Volume per atom and degree of spin polarisation near the Fermi level computed for a set of crystals of space group P-4m2 that contain carbon

The volume per atom and degree of spin polarisation near the Fermi level of 6 crystals of space group P-4m2 that contain carbon were computed at the PBEsol level with VASP. The table below collects the results.

```
crystal      volume per atom (Å³)  degree of spin polarisation (%)
In2Co3Ni3C2                11.006                                1
Fe3Co3Pb2C2                11.338                               12
Mg2Co3Pt3C2                12.463                               13
Mn3In2Re3C2                13.038                               14
La3Mn3Al2C2                19.070                               17
Li2Co3Ni3C2                10.033                               59
```

The calculated volume per atom was largest for La3Mn3Al2C2 (19.070 Å³) and smallest for Li2Co3Ni3C2 (10.033 Å³). The degree of spin polarisation near the Fermi level showed no clear dependence on volume per atom across the table.